**Results for films that contain cobalt: density of states near the Fermi level, net spin moment per atom and work function**

This table collects our RPBE results for the density of states near the Fermi level, net spin moment per atom and work function of 6 films that contain cobalt. We run all calculations in VASP. The crystal structures come from an earlier relaxation with PBE.

```
crystal        crystal structure    film  DOS within 0.2 eV of the Fermi level (states/eV per atom)  net moment per atom (μB)  work function (eV)
SrCo2As2(101)             I4/mmm   7.5 Å                                                      0.572                       0.0                3.86
CoCu2(001)                I4/mmm  11.2 Å                                                      0.899                       0.6                4.35
CoAg(11-20)              WC type   6.8 Å                                                      1.037                       0.9                4.11
Co2PdPt(110)                Pmmm   8.7 Å                                                      1.264                       1.2                4.86
Co2Rh(10-10)           CdI2 type  11.3 Å                                                      1.294                       1.4                4.44
CoRh(11-20)              WC type   8.0 Å                                                      1.327                       1.4                4.23
```

We see net spin moment per atom and density of states near the Fermi level move together in most rows: a crystal with a larger net spin moment per atom usually has a higher density of states near the Fermi level. The density of states near the Fermi level ranges from 0.572 states/eV per atom for SrCo2As2(101) to 1.327 states/eV per atom for CoRh(11-20).